For 12 crystals that contain silicon, the mean nearest-neighbour distance and density were calculated with SevenNet-l3i5, using SevenNet 0.13.0. The results are given in the following table. Values of the mean atomic mass were taken from the chemical formula and did not come from the calculations. Calculations of this kind did not establish whether all of these crystals could be made, and some of them existed only on paper.

```
crystal      structure  mean nearest-neighbour distance (Å)  mean atomic mass (u)  density (g/cm³)
Si4Ge              R3m                                 2.38                    37            2.921
NiSi         NiAs type                                 2.34                    43            5.707
YRu2Si2         I4/mmm                                 2.54                    69            6.849
Nb5SiB2         I4/mcm                                 2.36                    64            7.406
BaSc2Si2O8         P-3                                 1.78                    32            3.074
TiIrRu2Si4          Pm                                 2.48                    69            8.452
Zr2HfSiO8         Pmm2                                 2.00                    43            6.535
TiNbSi2Ge2          C2                                 2.61                    57            6.163
WMoSi4          P4/nmm                                 2.61                    65            7.956
Ni3PtSi2Ge2       P4mm                                 2.37                    72            8.913
ZrSi5Ge6            Cm                                 2.43                    56            4.268
TiSiO4            Pmma                                 1.69                    23            1.857
```

On the whole, the mean nearest-neighbour distance increased with the mean atomic mass, so that crystals with a higher mean atomic mass mostly had a larger mean nearest-neighbour distance. A comparison of Ni3PtSi2Ge2 and TiNbSi2Ge2 gave a contrary result: Ni3PtSi2Ge2 had a higher mean atomic mass (72 u, against 57 u for TiNbSi2Ge2), but its mean nearest-neighbour distance was smaller (2.37 Å, against 2.61 Å).